The following table gives calculated values for the density, lattice parameter b and lattice parameter c of 11 crystals of space group P2/c that contain oxygen. All values come from CHGNet 0.3.0 calculations performed in the chgnet package.

| crystal | density (g/cm³) | b (Å) | c (Å) |
|---|---|---|---|
| TaInO4 | 7.949 | 5.875 | 5.2295 |
| ZnWO4 | 7.496 | 5.797 | 5.0523 |
| LuTaO4 | 9.199 | 5.794 | 5.2505 |
| NbMnO4 | 5.111 | 5.782 | 5.0474 |
| ZnTeO4 | 6.117 | 5.746 | 5.1281 |
| ZrSnO4 | 5.212 | 5.722 | 6.0376 |
| ZrWO4 | 6.503 | 5.698 | 6.0546 |
| ZrTiO4 | 4.237 | 5.568 | 5.8223 |
| YTaO4 | 7.266 | 5.558 | 5.3718 |
| DyTaO4 | 8.949 | 5.527 | 5.3643 |
| TaAlO4 | 7.281 | 5.514 | 4.9286 |

No clear relation between the density and the lattice parameter c appears in this table. The density ranges from 4.237 g/cm³ for ZrTiO4 to 9.199 g/cm³ for LuTaO4.